# Crystals of space group Im-3m that contain tungsten: lattice parameters a

We calculated the lattice parameters a of 11 crystals of space group Im-3m that contain tungsten with PBE, using VASP 6.6.1. The results are listed below. Unlike the other columns, the mean atomic mass is fixed by the formula alone.

```
crystal  mean atomic mass (u)  a (Å)
WTe4                   138.85  6.675
W6C                    159.29  6.374
W7Si                   164.37  6.323
NaRu3W4                132.69  6.273
Zn4W                    89.07  5.979
Ti4W                    75.06  5.942
WGe4                    94.87  5.930
Zr3W                   114.38  5.677
Cu4W                    87.60  5.659
WSi4                    59.24  5.633
WC4                     46.38  4.820
```

Crystals with a larger lattice parameter a mostly have a higher mean atomic mass as well. WTe4 and W7Si go against this tendency. WTe4 has the larger lattice parameter a (6.675 Å against 6.323 Å), yet its mean atomic mass is lower: 138.85 u against 164.37 u.